Density of states near the Fermi level, defect formation energy, maximum shift of a host atom and outward shift of the neighbours calculated for point defects in crystals that contain carbon

The density of states near the Fermi level, defect formation energy, maximum shift of a host atom and outward shift of the neighbours of 8 point defects in crystals that contain carbon are listed in the table below. All values were calculated at the PBE level with GPAW.

```
crystal	crystal structure	defect	DOS within 0.4 eV of the Fermi level (states/eV per atom)	defect formation energy (eV)	max. shift of a host atom (Å)	mean outward shift of neighbours (Å)
TaNb3C4	P-6m2	Ta-on-Nb antisite (site 2 of 2), cell of 32 atoms	0.403	0.0	0.009	-0.008
TaNb2C3	P-3m1	Nb-on-Ta antisite, cell of 24 atoms	0.353	0.1	0.012	0.010
TiNb3Al2C2	P3m1	Al vacancy (next to 6 Al and 6 Nb), cell of 31 atoms	0.452	3.2	0.078	-0.015
Zr6CN3	R3	N vacancy (site 1 of 3), cell of 29 atoms	0.590	3.5	0.085	0.067
Hf3WC4	R-3m	W vacancy, cell of 31 atoms	0.244	4.4	0.086	0.073
WMo3C4	Pmm2	Mo vacancy (site 2 of 2), cell of 31 atoms	0.326	6.0	0.116	0.107
Si3Ge2C	Imm2	Ge-on-C antisite, cell of 30 atoms	0.075	-0.1	0.409	0.366
TaC	P6_3mc	Ta vacancy (site 2 of 2), cell of 31 atoms	0.383	3.9	0.665	0.222
```

Among the crystals considered, the Ge-on-C antisite in Si3Ge2C has the largest outward shift of the neighbours, at 0.366 Å, while the smallest outward shift of the neighbours, −0.015 Å, is obtained for the Al vacancy in TiNb3Al2C2. Crystals with a larger outward shift of the neighbours tend to have a larger maximum shift of a host atom as well.

This tendency does not hold for the Ta-on-Nb antisite in TaNb3C4 and the Al vacancy in TiNb3Al2C2. Although the Ta-on-Nb antisite in TaNb3C4 has the larger outward shift of the neighbours of the two (−0.008 Å against −0.015 Å), its maximum shift of a host atom, 0.009 Å, is smaller than that of the Al vacancy in TiNb3Al2C2, 0.078 Å. The mean outward shift of the neighbours amounts to −0.004 Å for the 3 crystals that contain niobium and to 0.167 Å for the others. Only neutral defects are treated here. Their energies are referenced to the pure elements, with which atoms are exchanged.